### Calculated effective electron mass and minimum direct gap for crystals of space group P-4m2

This table holds the calculated effective electron mass and minimum direct gap of 9 crystals of space group P-4m2. The calculations were done in GPAW 26.7.0 at the GLLB-SC level. Before these calculations, all structures were relaxed with r2SCAN. Unlike the other columns, the mean atomic mass is simply worked out from the formula.

| crystal | mean atomic mass (u) | electron mass (mₑ) | minimum direct gap (eV) |
|---|---|---|---|
| CdPbSe2 | 119.4 | 0.33 | 2.022 |
| Cd2TeSe | 107.8 | 0.08 | 1.141 |
| Ba2CdSe2F2 | 83.3 | 0.36 | 3.530 |
| Sr2CdSe2F2 | 69.1 | 0.34 | 3.592 |
| ZrHf3O8 | 62.9 | 1.21 | 7.557 |
| Ca2CdSe2F2 | 55.5 | 0.34 | 3.621 |
| YGaP2 | 55.1 | 0.40 | 1.334 |
| Zr3HfO8 | 48.3 | 1.12 | 7.311 |
| YGaN2 | 46.7 | 0.24 | 2.748 |

In most cases, the crystal with the larger effective electron mass also has the larger minimum direct gap. An exception: YGaP2 has an effective electron mass of 0.40 mₑ and Sr2CdSe2F2 one of 0.34 mₑ, so the effective electron mass of YGaP2 is larger. Even so, the minimum direct gap of YGaP2 (1.334 eV) is smaller than that of Sr2CdSe2F2 (3.592 eV).